**Calculated static permittivity, minimum direct gap and shear modulus for crystals of the NiAs type**

This table holds calculated static permittivity, minimum direct gap and shear modulus for 6 crystals of the NiAs type. The calculations used PBEsol and were run in VASP.

```
crystal  static relative permittivity  minimum direct gap (eV)  shear modulus (GPa)
BaO                                26                      2.4                 30.1
ZnS                                80                      1.8                 13.8
AlN                                18                      5.1                189.6
MgTe                               19                      1.9                 23.4
MgS                                13                      3.5                 46.4
GaN                                53                      1.7                 53.1
```

The static permittivity and the minimum direct gap tend to move in opposite directions in this set. The tendency does not hold for BaO and MgTe. With 26 against 19, BaO has the higher static permittivity, but its minimum direct gap, 2.4 eV, is larger than that of MgTe, 1.9 eV. The static permittivity is highest for ZnS (80) and lowest for MgS (13).